## Computed energy above the bulk, effective hole mass and ionisation energy for a set of sheets that contain sulfur

The table below collects the energy above the bulk, effective hole mass and ionisation energy for 7 sheets that contain sulfur. Every value comes from a PBE+D3(BJ) calculation carried out in VASP.

| crystal | form | energy above the bulk (J/m²) | hole mass (mₑ) | ionisation energy (eV) |
|---|---|---|---|---|
| Hf2TiS6 | single layer | 0.42 | 0.2 | 6.1 |
| InS | 5 layers | 0.58 | 0.8 | 5.6 |
| WMo2S6 | single layer | 0.53 | 0.5 | 5.8 |
| Sb2Te2S | single layer | 0.48 | 0.3 | 5.0 |
| Hf3Se2S4 | 2 layers | 0.42 | 0.2 | 5.8 |
| PtS2 | 3 layers | 0.61 | 1.1 | 5.4 |
| WS2 | 3 layers | 0.59 | 0.7 | 5.1 |

Looking at the energy above the bulk and the effective hole mass side by side, the two tend to increase together: a higher energy above the bulk mostly comes with a larger effective hole mass. Set against InS, WS2 breaks the pattern: with 0.59 J/m² its energy above the bulk is higher than the 0.58 J/m² of InS, but with 0.7 mₑ its effective hole mass is smaller than the 0.8 mₑ of InS.